## Calculated maximum shift of a host atom, defect formation energy and outward shift of the neighbours for point defects in crystals that contain silicon

The following table covers 7 point defects in crystals that contain silicon and gives their maximum shift of a host atom, defect formation energy and outward shift of the neighbours as calculated with SevenNet-0 in SevenNet.

```
crystal     crystal structure                                               defect  max. shift of a host atom (Å)  defect formation energy (eV)  mean outward shift of neighbours (Å)
Si4GeSnN8                  Pm            N vacancy (site 6 of 8), cell of 27 atoms                            0.2                          4.78                                -0.076
Si2Ge3Sn                 P3m1           Si vacancy (site 2 of 2), cell of 23 atoms                            0.3                          1.25                                -0.219
Si4GeSn                C222_1                         Sn vacancy, cell of 23 atoms                            0.4                          2.19                                -0.310
LiSiNO                 Pca2_1                          N vacancy, cell of 31 atoms                            0.2                          5.10                                -0.176
SiGeN2O                  P2_1  N vacancy (next to 1 Ge and 2 Si), cell of 29 atoms                            0.3                          3.96                                -0.145
Si14GeSn                   Cm          Si vacancy (site 5 of 10), cell of 31 atoms                            1.1                          1.45                                -0.313
Sr2Ni2SiGe               Pmm2                         Ge vacancy, cell of 23 atoms                            0.3                          2.00                                 0.256
```

A larger outward shift of the neighbours usually goes with a smaller maximum shift of a host atom in this set. Compare the Ge vacancy in Sr2Ni2SiGe and the N vacancy in LiSiNO. The outward shift of the neighbours of the Ge vacancy in Sr2Ni2SiGe is larger, 0.256 Å against -0.176 Å, yet its maximum shift of a host atom of 0.3 Å is larger than the 0.2 Å of the N vacancy in LiSiNO.

All defects are neutral, and their energies refer to atoms exchanged with the pure elements.